Elastic constant C44, transverse speed of sound, lattice parameter a and elastic constant C11 of crystals of space group Fd-3m

This entry covers 11 crystals of space group Fd-3m. Their elastic constant C44, transverse speed of sound, lattice parameter a and elastic constant C11 come from MACE-MPA-0 calculations run in MACE 0.3.16.

```
crystal   C44 (GPa)  transverse speed of sound (km/s)   a (Å)  C11 (GPa)
SnO2           62.7                             2.921   8.965        110
Cd2As2O7       90.9                             3.670   9.956        291
Lu2Ti2O7       88.1                             3.692  10.033        358
Hg2Ir2O7       80.8                             2.491  10.375        226
Lu2Hf2O7       93.3                             3.279  10.378        359
Cd2Sb2O7       82.6                             3.431  10.424        248
Lu2Zr2O7       73.6                             3.409  10.455        315
Co3Te4         37.9                             2.365  10.567        161
CsAlSe2        11.8                             1.084  10.838         28
Si3Sb4         17.4                             1.596  11.436         60
RbOs2Se6       15.4                             1.584  12.631         59
```

The highest elastic constant C44 belongs to Lu2Hf2O7, and the lowest to CsAlSe2. The elastic constant C44 mostly rises along with the elastic constant C11. It does not hold for Lu2Zr2O7 and Cd2Sb2O7. Here the crystal with the higher elastic constant C11, Lu2Zr2O7 (315 GPa against 248 GPa), is also the one whose elastic constant C44 is lower (73.6 GPa against 82.6 GPa). The series Lu2Ti2O7 88.1 GPa, Lu2Zr2O7 73.6 GPa, Lu2Hf2O7 93.3 GPa shows no steady trend in the elastic constant C44 down the group. The 7 crystals that contain oxygen have a mean elastic constant C44 of 81.7 GPa, the others one of 20.6 GPa.